Computed minimum direct gap and electron affinity for a set of films that contain tellurium

Here we compare 12 films that contain tellurium in terms of their minimum direct gap and electron affinity. The values were computed with PBE, using PySCF. The geometries used here come from an earlier relaxation with PBEsol.

| crystal | crystal structure | film | minimum direct gap (eV) | electron affinity (eV) |
|---|---|---|---|---|
| InTe(101) | I4/mcm | 8.1 Å | 0.54 | 4.02 |
| Pb2TeS(11-20) | R-3m | 8.7 Å | 1.16 | 3.58 |
| BaTe3(100) | P-42_1m | 15.8 Å | 1.00 | 3.29 |
| HgTe(110) | zinc blende | 6.9 Å | 0.92 | 3.62 |
| CdHg2Te2Se(010) | – | 14 Å, Se at the surface | 0.53 | 4.59 |
| KInTe2(101) | I4/mcm | 8.3 Å | 1.46 | 3.08 |
| Sb4Te3Se3(110) | P-1 | 14.0 Å | 0.40 | 4.54 |
| IrSbTe(100) | Pca2_1 | 12.8 Å | 0.41 | 4.63 |
| GeSnTeSe(110) | P4mm | 8.9 Å | 0.48 | 3.96 |
| Cd3Te2Se(10-10) | – | 12 Å, Se at the surface | 1.29 | 4.16 |
| CdTe(110) | zinc blende | 7.0 Å | 1.63 | 3.56 |
| SnPbTeS(11-20) | R3m | 8.6 Å | 0.92 | 3.53 |

The electron affinity spans a range from 3.08 eV for KInTe2(101) to 4.63 eV for IrSbTe(100). On the whole, the electron affinity is smaller in crystals whose minimum direct gap is larger, although not in every case. One exception is Cd3Te2Se(10-10): its minimum direct gap of 1.29 eV is larger than that of SnPbTeS(11-20) (0.92 eV), but its electron affinity, 4.16 eV, is larger than the 3.53 eV of SnPbTeS(11-20). If we separate out the 4 crystals that contain selenium, their mean electron affinity comes to 4.31 eV, while the rest average 3.66 eV.